## Calculated density and volume per atom for crystals that contain titanium

Calculations with PBE in Quantum ESPRESSO 7.5 give the density and volume per atom of 17 crystals that contain titanium. The table collects the results.

```
crystal,structure,density (g/cm³),volume per atom (Å³)
ZrTiGe2Se8,Immm,5.1,24.7
Ti2NbVS8,Pmmm,3.5,19.5
Ti7Al4Ru3,P4mm,5.6,15.7
HfTi3Si4,Pm,5.8,15.5
TiPt3Si4,Pm,10.0,15.5
Sr2TiPbO6,P4mm,5.8,15.1
ZrTiN,Cmmm,5.9,14.3
BaSr2TiSn2O9,P-3m1,6.1,13.6
ZrTiGe2O6,P4/mmm,4.9,13.0
KTiH3,cubic perovskite,2.4,12.7
SrTiO3,I4/mcm,5.0,12.2
TiC2O6,C222,2.7,11.6
Zr3TiO8,P-4m2,5.5,11.2
HfTi3O8,Immm,5.6,11.2
Ca2TiMnO6,P4/mmm,4.1,11.2
TiRuO4,Cmmm,5.5,10.8
TiMoN2,R-3m,7.3,9.8
```

At the top of the range lies TiPt3Si4, with a density of 10.0 g/cm³. At the bottom lies KTiH3, with 2.4 g/cm³. In this table, the density and the volume per atom show no clear relation. Recall that density is mean atomic mass divided by volume per atom. When these are given in u and Å³, multiplication by 1.6605 yields g/cm³.